Below are maximum atomic spin moment and maximum gap near the Fermi level of 18 point defects in crystals that contain silicon. The values come from PBEsol calculations run in GPAW.

```
crystal	crystal structure	defect	max. spin moment of an atom (μB)	max. gap near the Fermi level (eV)
Hf2SiGeO8	I-4	Nb-doped, cell of 24 atoms	0.724	3.024
SiGeSn2O8	Cmm2	Sn vacancy (site 2 of 2), cell of 23 atoms	0.385	1.364
MgSiO3	C2/m	Mg-on-Si antisite, cell of 30 atoms	0.345	3.997
HfSi3O8	C2	N-doped, cell of 24 atoms	0.279	3.785
HfTi2SiO8	Pm	6.25% F	0.269	1.996
SiGe5N8	I-4	Ge vacancy (site 1 of 2), cell of 27 atoms	0.259	1.357
SiS2	I-42d	Li-doped, cell of 24 atoms	0.252	1.271
Si3N4	P6_3/m	close pair of C dopants, cell of 28 atoms	0.245	2.476
Y2Si2O7	C2/m	25% Al	0.196	4.742
Si2N2O	Cmc2_1	N vacancy, cell of 29 atoms	0.174	1.832
Mg2SiGeN4	Pc	Mg vacancy (site 1 of 2), cell of 31 atoms	0.151	2.910
MgSiAs2	I-42d	Ge-doped, cell of 32 atoms	0.127	0.618
In2SiGeO7	Cm	25% Mg	0.126	2.755
Tl2SiF6	Fm-3m	F vacancy, cell of 35 atoms	0.118	3.557
SiGeO4	C222_1	In-doped, cell of 24 atoms	0.115	3.680
Si3GeO8	C2	Al-doped, cell of 24 atoms	0.100	4.365
Si2GeN4	Cc	25% B	0.082	3.017
HfSiC2	P3m1	Sb-doped, cell of 32 atoms	0.080	0.797
```

Nb-doped Hf2SiGeO8 has the largest maximum atomic spin moment, 0.724 μB. Sb-doped HfSiC2 has the smallest, 0.080 μB. No clear link between maximum gap near the Fermi level and maximum atomic spin moment appears in these data.